Table of band gaps for a set of crystals that contain aluminium

For this screening we calculated the band gaps of 11 crystals that contain aluminium using PBEsol+D3(BJ) as implemented in SIESTA 5.4.2, and the results are collected in the table. All calculations start from structures relaxed earlier with r2SCAN. The mean atomic mass listed for each crystal is fixed by its formula and is not an outcome of the calculations.

| crystal | structure | mean atomic mass (u) | band gap (eV) |
|---|---|---|---|
| AlAgTeS | I2_12_12_1 | 74 | 1.1 |
| Al2In2As3P | P1 | 67 | 1.0 |
| Al4C3 | R-3m | 21 | 1.2 |
| AlAgTeS | Cc | 74 | 1.5 |
| Al2In2As3P | Fmm2 | 67 | 0.9 |
| AlIn2BP4 | Cm | 49 | 0.3 |
| Al2InSb3 | Imm2 | 89 | 0.8 |
| AlPO4 | P3_121 | 20 | 5.8 |
| AlAgTeS | C2 | 74 | 1.2 |
| InAlN2 | P3m1 | 42 | 0.8 |
| InAlN2 | P-6m2 | 42 | 0.8 |

AlPO4 stands out with the largest band gap in the table (5.8 eV), and AlIn2BP4 has the smallest band gap (0.3 eV). Across this set, knowing the mean atomic mass of a crystal says little about its band gap. The 6 crystals that contain indium have a mean band gap of 0.8 eV, compared with 2.2 eV for the rest.